**A table of effective electron mass, band gap and effective hole mass for crystals of space group P1**

Calculated values of effective electron mass, band gap and effective hole mass for 11 crystals of space group P1 are collected in the table. All calculations used r2SCAN and were run in VASP.

<table>
<tr><th>crystal</th><th>electron mass (mₑ)</th><th>band gap (eV)</th><th>hole mass (mₑ)</th></tr>
<tr><td>Al5Ga3Sb7As</td><td>0.071</td><td>0.7</td><td>0.1</td></tr>
<tr><td>Al3Ga2InSb6</td><td>0.156</td><td>0.9</td><td>0.2</td></tr>
<tr><td>Cd4TeSeS2</td><td>0.115</td><td>1.0</td><td>0.3</td></tr>
<tr><td>Si5C7</td><td>0.535</td><td>1.2</td><td>0.4</td></tr>
<tr><td>MgZn2CdO4</td><td>0.236</td><td>1.3</td><td>0.8</td></tr>
<tr><td>Ga2TeSe2</td><td>0.179</td><td>1.6</td><td>0.4</td></tr>
<tr><td>Zn2CdSe2S</td><td>0.139</td><td>1.7</td><td>0.4</td></tr>
<tr><td>Zn4SiGe3N8</td><td>0.238</td><td>2.4</td><td>1.2</td></tr>
<tr><td>Ta2SbAsO8</td><td>1.429</td><td>2.8</td><td>1.2</td></tr>
<tr><td>Hf3Si6Ge3N16</td><td>0.483</td><td>3.4</td><td>2.2</td></tr>
<tr><td>Li4Al3GaO8</td><td>0.482</td><td>5.3</td><td>3.6</td></tr>
</table>

No crystal in the table exceeds Li4Al3GaO8 in band gap, at 5.3 eV, and none falls below Al5Ga3Sb7As, at 0.7 eV. Ordered by band gap, the crystals fall roughly into the same order of effective hole mass. Compared with MgZn2CdO4, Zn2CdSe2S has a larger band gap (1.7 eV against 1.3 eV) but a smaller effective hole mass (0.4 mₑ against 0.8 mₑ), contrary to the trend. Of the crystals listed, 3 contain oxygen. Their band gap averages 3.1 eV, that of the others 1.6 eV.

Not all of these crystals need be realizable, since calculations of this kind do not address synthesis, and some exist only on paper.